Films with (010) faces that contain germanium: mean nearest-neighbour distance and density of states near the Fermi level

For 16 films with (010) faces that contain germanium we calculated the mean nearest-neighbour distance and density of states near the Fermi level with r2SCAN in the unnamed plane-wave code, and the table collects those values.

| crystal | crystal structure | film | mean nearest-neighbour distance (Å) | DOS within 0.2 eV of the Fermi level (states/eV per atom) |
|---|---|---|---|---|
| Ti2SiGe(010) | C2/m | 5.4 Å | 2.63 | 0.82 |
| Th3ScSi2Ge2(010) | – | 12 Å, Sc at the surface | 2.82 | 0.77 |
| TiSiGe(010) | – | 9 Å, Ge at the surface | 2.53 | 0.69 |
| TiNi8Si2Ge(010) | – | 10 Å, Ti at the surface | 2.30 | 0.62 |
| WSiGe(010) | Pmmn | 8.1 Å | 2.58 | 0.57 |
| Ni2SiGe(010) | Pmc2_1 | 17.2 Å | 2.28 | 0.42 |
| NiPtGe2(010) | Pmn2_1 | 16.7 Å | 2.41 | 0.40 |
| Th3ZrSi2Ge2(010) | – | 12 Å, Zr at the surface | 2.80 | 0.92 |
| ScZrGa2Ge2(010) | Amm2 | 7.7 Å | 2.73 | 0.47 |
| NiPt5SiGe3(010) | Amm2 | 6.9 Å | 2.41 | 0.45 |
| Ti3CoPd2Ge3(010) | Amm2 | 17.2 Å | 2.49 | 0.66 |
| PtGe(010) | – | 7 Å, Pt at the surface | 2.46 | 0.42 |
| Th2SiGe(010) | – | 12 Å, Th at the surface | 2.85 | 0.76 |
| Ti2Si2GeC(010) | – | 9 Å, C at the surface | 2.03 | 0.49 |
| Rh2SiGe(010) | Pmc2_1 | 19.3 Å | 2.38 | 0.31 |
| W2MoSi5Ge(010) | Cm | 6.8 Å | 2.54 | 0.67 |

- Now compare mean nearest-neighbour distance with density of states near the Fermi level: crystals with a larger mean nearest-neighbour distance mostly have a higher density of states near the Fermi level too.
- Against the trend, NiPtGe2(010) has a larger mean nearest-neighbour distance than Ti2Si2GeC(010), 2.41 Å against 2.03 Å, and a density of states near the Fermi level that is lower, 0.40 states/eV per atom against 0.49 states/eV per atom.
- The mean nearest-neighbour distance spans from 2.03 Å for Ti2Si2GeC(010) up to 2.85 Å for Th2SiGe(010).